The table lists the product of resistivity and mean free path, Drude plasma energy and Young's modulus of 9 crystals that contain lithium, all calculated with PBEsol in VASP 6.6.1.

| crystal | resistivity × mean free path (×10⁻¹⁶ Ω m²) | Drude plasma energy (eV) | Young's modulus (GPa) |
|---|---|---|---|
| LiZr (CsCl type) | 10.030 | 4.356 | 62.11 |
| Li2MgPb (Heusler) | 17.784 | 5.052 | 50.28 |
| Li2AgSn (F-43m) | 11.923 | 6.593 | 69.58 |
| LiGa2Ru (Heusler) | 8.566 | 6.649 | 127.80 |
| LiPt (WC type) | 9.692 | 6.870 | 149.87 |
| LiIr (WC type) | 7.928 | 7.106 | 176.55 |
| LiGa2Pt (Heusler) | 11.003 | 7.149 | 100.83 |
| LiGa2Rh (Heusler) | 8.008 | 7.413 | 113.69 |
| LiCu3 (Cu3Au type) | 7.877 | 7.670 | 115.88 |

The Young's modulus and the product of resistivity and mean free path tend to move in opposite directions: crystals with a higher Young's modulus mostly show a smaller product of resistivity and mean free path. With a Young's modulus of 149.87 GPa, LiPt exceeds LiGa2Rh (113.69 GPa) in this respect, yet the product of resistivity and mean free path of LiPt, 9.692 ×10⁻¹⁶ Ω m², is larger than that of LiGa2Rh, 8.008 ×10⁻¹⁶ Ω m². Among these crystals, LiIr has the highest Young's modulus, at 176.55 GPa, while Li2MgPb has the lowest, at 50.28 GPa.